Computed values for point defects in crystals that contain aluminium: distance to the site's neighbours, maximum atomic spin moment and maximum gap near the Fermi level

For 14 point defects in crystals that contain aluminium I ran PBEsol calculations in VASP 6.6.1. The table shows the resulting distance to the site's neighbours, maximum atomic spin moment and maximum gap near the Fermi level.

| crystal | crystal structure | defect | mean distance to neighbours (Å) | max. spin moment of an atom (μB) | max. gap near the Fermi level (eV) |
|---|---|---|---|---|---|
| AlGa2In3N6 | Cm | 5.56% C | 2.07 | 0.24 | 0.3 |
| Sc3Al2N5 | C2/m | Si-doped, cell of 30 atoms | 2.39 | 0.19 | 0.4 |
| InAlN2 | Cm | Si-doped, +1% biaxial strain in the (10-10) plane, cell of 32 atoms | 2.41 | 0.17 | 0.4 |
| Al3Ga2InN6 | P3m1 | Si-doped, cell of 36 atoms | 2.35 | 0.20 | 1.1 |
| K2Al2Sb2O7 | P-3m1 | Si-doped, cell of 26 atoms | 1.66 | 0.23 | 1.2 |
| AlCuCl4 | P-42c | Si-doped, cell of 24 atoms | 2.21 | 0.23 | 1.4 |
| GaAlN2 | P3m1 | C-doped, cell of 36 atoms | 1.95 | 0.23 | 2.5 |
| Zn2Al3GaO8 | R-3m | N-doped, cell of 28 atoms | 1.95 | 0.40 | 2.6 |
| AlGaO3 | R3c | Hg-doped, cell of 40 atoms | 2.24 | 0.16 | 2.8 |
| YAlO3 | R32 | 12.5% Ti | 2.06 | 0.72 | 3.2 |
| AlN | wurtzite | 5.56% C, −0.5% biaxial strain in the (0001) plane | 1.95 | 0.28 | 3.6 |
| Sc2AlGaO6 | R3 | Ce-doped, cell of 40 atoms | 2.34 | 0.86 | 3.8 |
| ScAl3O6 | R3 | Ti-doped, cell of 40 atoms | 2.06 | 0.86 | 4.0 |
| AlBO3 | R-3c | Si-doped, cell of 40 atoms | 1.65 | 0.31 | 4.2 |

The maximum gap near the Fermi level and the maximum atomic spin moment follow each other fairly well: a larger maximum gap near the Fermi level mostly means a larger maximum atomic spin moment, with some exceptions. One case that doesn't fit is Hg-doped AlGaO3 compared with AlGa2In3N6 with 5.56% C. The maximum gap near the Fermi level of Hg-doped AlGaO3 is 2.8 eV and that of AlGa2In3N6 with 5.56% C is 0.3 eV, but the maximum atomic spin moment of Hg-doped AlGaO3 (0.16 μB) is smaller than the 0.24 μB of AlGa2In3N6 with 5.56% C. Taking only the 3 crystals that contain scandium, the average maximum atomic spin moment is 0.64 μB. The remaining crystals average 0.29 μB.